# Results on mean nearest-neighbour distance and surface energy for films that contain scandium

For 10 films that contain scandium, mean nearest-neighbour distance and surface energy were calculated with UPET at the PET-OMat-S level, and the results are collected below.

```
crystal          crystal structure    film  mean nearest-neighbour distance (Å)  surface energy (J/m²)
Sc4AlN5(100)                  C2/m  13.6 Å                                 2.10                    3.0
ScNbC2(11-20)                 R-3m   4.8 Å                                 2.18                    3.0
ScN(110)                 rock salt   9.5 Å                                 2.12                    2.6
Sc4GaN5(110)                  C2/m   5.9 Å                                 2.01                    2.3
Sc2AlIn2N5(100)               C2/m  13.7 Å                                 2.15                    2.2
ScMnNi2P2(010)              Pmc2_1  13.7 Å                                 2.34                    1.6
ScCoTe(110)           half-Heusler   8.4 Å                                 2.51                    1.1
Sc3InN4(110)                P4/mmm   6.8 Å                                 2.22                    1.0
Sc2Te2Se(11-20)              P-6m2   4.4 Å                                 2.70                    0.5
Sc2S3(010)                    C2/m  10.9 Å                                 2.50                    0.4
```

For the rest of the table the mean surface energy is 1.3 J/m², whereas the 5 crystals that contain nitrogen average 2.2 J/m². With some exceptions, the crystals whose mean nearest-neighbour distance is larger show a lower surface energy. The trend does not hold for ScNbC2(11-20) and Sc4GaN5(110). Although ScNbC2(11-20) has the larger mean nearest-neighbour distance (2.18 Å against 2.01 Å), its surface energy is higher: 3.0 J/m² against 2.3 J/m².